For 11 crystals that contain sodium we calculated Poisson's ratio, formation energy and mean nearest-neighbour distance with PBE, using VASP, and collected the results in the table. Mean atomic masses are listed for reference. They follow from the formula alone. Calculations like these leave open whether every crystal can be made, and a few of them exist only on paper.

| crystal | structure | Poisson's ratio | formation energy (eV/atom) | mean atomic mass (u) | mean nearest-neighbour distance (Å) |
|---|---|---|---|---|---|
| Na6CdCl8 | Fm-3m | 0.26 | -1.699 | 36 | 2.7675 |
| NaLiTaNbO6 | R3 | 0.27 | -2.621 | 40 | 1.9833 |
| Na4SeSO8 | F222 | 0.28 | -1.593 | 24 | 1.8109 |
| Na2InTl | F-43m | 0.35 | -0.130 | 91 | 3.2783 |
| Na3LiBr4 | Pm-3m | 0.26 | -1.621 | 49 | 2.9640 |
| Na3LiBr2Cl2 | Cmm2 | 0.40 | -1.686 | 38 | 2.5775 |
| Na6SbPS8 | P-4 | 0.29 | -0.821 | 34 | 2.4797 |
| Na2PdAs2 | Cmcm | 0.37 | -0.442 | 60 | 2.7222 |
| NaNbO3 | cubic perovskite | 0.26 | -2.525 | 33 | 2.1515 |
| NaLuO2 | I4_1/amd | 0.23 | -2.882 | 57 | 2.2375 |
| Cs2NaLaCl6 | Fm-3m | 0.28 | -2.189 | 64 | 3.0106 |

The largest mean nearest-neighbour distance in the table belongs to Na2InTl, at 3.2783 Å. At the other end is Na4SeSO8, with 1.8109 Å. The mean nearest-neighbour distance and the mean atomic mass tend to rise together: a larger mean nearest-neighbour distance usually comes with a higher mean atomic mass. The tendency does not hold for Na6CdCl8 and NaLuO2. The mean nearest-neighbour distance of Na6CdCl8 is larger, at 2.7675 Å against 2.2375 Å, but its mean atomic mass is lower: 36 u against 57 u. We find a further exception in Na6SbPS8 and NaLiTaNbO6. Here Na6SbPS8 has the larger mean nearest-neighbour distance, 2.4797 Å versus 1.9833 Å, while its mean atomic mass of 34 u is lower than the value of 40 u for NaLiTaNbO6.